**Density and mean nearest-neighbour distance for a set of crystals of space group P-31m**

Below are 12 crystals of space group P-31m with their density and mean nearest-neighbour distance, as calculated using MACE 0.3.16 with MACE-MPA-0. Mean atomic mass in the table comes from the chemical formula, not from the calculations. Some of these crystals exist only on paper, and calculations like these do not tell which ones can be made.

| crystal | density (g/cm³) | mean atomic mass (u) | mean nearest-neighbour distance (Å) |
|---|---|---|---|
| CdCu2SnO4 | 6.048 | 52.78 | 1.9393 |
| W2C | 16.490 | 126.56 | 2.1273 |
| Nb2N | 8.003 | 66.61 | 2.1775 |
| BaSb2O6 | 5.351 | 52.98 | 2.1043 |
| MnAs2O6 | 4.986 | 33.42 | 1.9121 |
| PdAs2O6 | 5.861 | 39.14 | 1.9138 |
| Al2GaIn3Cu6O12 | 5.765 | 43.39 | 1.9203 |
| Zr10SiSb6As | 7.598 | 96.99 | 2.8415 |
| Li2SnF6 | 3.952 | 27.40 | 2.0257 |
| Hf4CS2N | 11.349 | 100.51 | 2.3693 |
| Zr10AlSnPb6 | 9.251 | 127.84 | 2.9367 |
| V2N | 6.064 | 38.63 | 1.9970 |

At the top of the density range sits W2C with 16.490 g/cm³. At the bottom is Li2SnF6 with 3.952 g/cm³. Where mean atomic mass is higher, density is usually higher too. One exception: BaSb2O6 has the higher mean atomic mass (52.98 u against 38.63 u for V2N), yet its density (5.351 g/cm³) is lower than that of V2N (6.064 g/cm³). Although the atoms of BaSb2O6 are heavier than those of V2N, its volume per atom of 16.443 Å³, against 10.579 Å³, makes it the less dense of the two. Close in mean atomic mass (126.56 u vs. 127.84 u), W2C and Zr10AlSnPb6 still differ clearly in density: 16.490 g/cm³ against 9.251 g/cm³.